# Results for crystals that contain cobalt: formation energy and band gap on the k-point mesh

We calculate formation energy and band gap on the k-point mesh for 11 crystals that contain cobalt with PBE+U, using VASP, and list them below. Gaps under 0.1 eV are given as zero. Unlike the other values, the mean atomic mass follows directly from the formula.

```
crystal             formation energy (eV/atom)  mean atomic mass (u)  gap on the k-point mesh (eV)
NdEu2GaCo3 (Cmcm)                       −0.086                  99.2                          0.00
Gd4Ho8Co5Bi (Immm)                      −0.258                 136.2                          0.00
CoPt3O4 (Cc)                            −0.723                  88.5                          0.00
V2Co4O9 (P-3c1)                         −1.784                  32.1                          1.14
Ba2Co3O5 (Immm)                         −1.909                  53.1                          1.61
V4Co2O13 (C2/m)                         −1.933                  27.9                          0.00
Rb2CoNi3F10 (P-1)                       −2.475                  37.2                          2.46
K2LiCo3F12 (C2/m)                       −2.562                  27.2                          1.92
Ba3VCoO7 (Aea2)                         −2.599                  52.8                          0.00
SrCoNiF7 (C2)                           −2.838                  33.8                          1.64
BaCoF4 (Cmc2_1)                         −3.295                  45.4                          3.45
```

- A larger band gap on the k-point mesh mostly comes with a lower formation energy.
- Compare Ba2Co3O5 with Ba3VCoO7: the band gap on the k-point mesh of Ba2Co3O5 is larger at 1.61 eV (against 0.00 eV), but its formation energy of −1.909 eV/atom is higher than the −2.599 eV/atom of Ba3VCoO7.
- A further exception involves V2Co4O9 and V4Co2O13. Of the two, V2Co4O9 has the larger band gap on the k-point mesh (1.14 eV versus 0.00 eV) and yet the higher formation energy (−1.784 eV/atom versus −1.933 eV/atom).
- Crystals that contain fluorine (4 in the table) average 2.37 eV in band gap on the k-point mesh, against 0.39 eV for the others.

Whether every crystal listed can be made remains open, since calculations of this kind do not show it. Some exist only on paper.